The table below lists 11 crystals of the WC type with their lattice parameter a and Fermi velocity. All values were calculated with r2SCAN in VASP 6.6.1.

```
crystal,a (Å),mean Fermi velocity (×10⁵ m/s)
BeAl,2.6818,12.37
AlCu,2.7508,8.53
SnC,3.3203,8.09
TaAl,2.9189,6.20
IrMo,2.7697,6.00
CoAg,2.6831,5.84
HfAl,3.0495,4.10
CoP,3.3131,3.92
LuTe,4.0153,3.83
YNb,3.2216,2.88
YTe,4.1151,2.76
```

On the whole, a larger lattice parameter a goes with a lower Fermi velocity in this table. Expect some exceptions. An example that breaks the pattern: SnC (lattice parameter a 3.3203 Å, Fermi velocity 8.09 ×10⁵ m/s) and CoAg (lattice parameter a 2.6831 Å, Fermi velocity 5.84 ×10⁵ m/s). Although the lattice parameter a of SnC is larger, its Fermi velocity is higher.